For 6 crystals of the Cu3Au type that contain zirconium, the lattice parameter a, formation energy and Debye temperature were obtained from PBE calculations in VASP 6.6.1 and are collected in the following table.

\begin{tabular}{lrrr}
\hline
crystal & a (Å) & formation energy (eV/atom) & elastic Debye temperature (K) \\
\hline
YZr3 & 4.6340 & 0.1258 & 245 \\
ScZr3 & 4.5323 & 0.0296 & 290 \\
Zr3Al & 4.3812 & -0.3046 & 368 \\
ZrAl3 & 4.1042 & -0.4679 & 508 \\
ZrZn3 & 4.0732 & -0.2567 & 329 \\
ZrIr3 & 3.9778 & -0.7448 & 388 \\
\hline
\end{tabular}

On the whole, crystals with a higher Debye temperature are found to have a lower formation energy. An exception is found for ZrAl3 and ZrIr3. The Debye temperature of ZrAl3 is higher (508 K against 388 K), yet its formation energy is higher (-0.4679 eV/atom against -0.7448 eV/atom). The highest Debye temperature in the table is found for ZrAl3 (508 K), and the lowest for YZr3 (245 K).